Listed below are 9 crystals that contain germanium with their band gaps, as obtained from r2SCAN+D3(BJ) calculations in GPAW. These calculations were performed on structures that had already been relaxed at the PBE+D3(BJ) level. Unlike the other columns, the mean atomic mass is determined by the composition alone and does not come from the calculations.

| crystal | structure | band gap (eV) | mean atomic mass (u) |
|---|---|---|---|
| SrGeAs2 | P3m1 | 0.00 | 77.5 |
| GePbAs2 | P3m1 | 0.00 | 107.4 |
| BaGeAs2 | P3m1 | 0.00 | 90.0 |
| Ge2P2Te | P-3m1 | 0.00 | 67.0 |
| GeSn2Se6 | C2/m | 0.27 | 87.1 |
| GeSnSe2S2 | P2/m | 0.31 | 68.9 |
| Si3Ge3As2P4 | Cm | 0.59 | 48.0 |
| GeSn3O8 | P2/m | 2.38 | 46.4 |
| GeO2 | P-3m1 | 3.58 | 34.9 |

The average band gap differs between the 4 crystals that contain arsenic (0.15 eV) and the rest of the table (1.31 eV). Crystals with a higher mean atomic mass tend to have a smaller band gap. One deviation is found for GeSn2Se6 and Ge2P2Te. The mean atomic mass is 87.1 u for GeSn2Se6 and 67.0 u for Ge2P2Te, while the band gap is 0.27 eV and 0.00 eV, so the band gap of GeSn2Se6 is larger despite its higher mean atomic mass.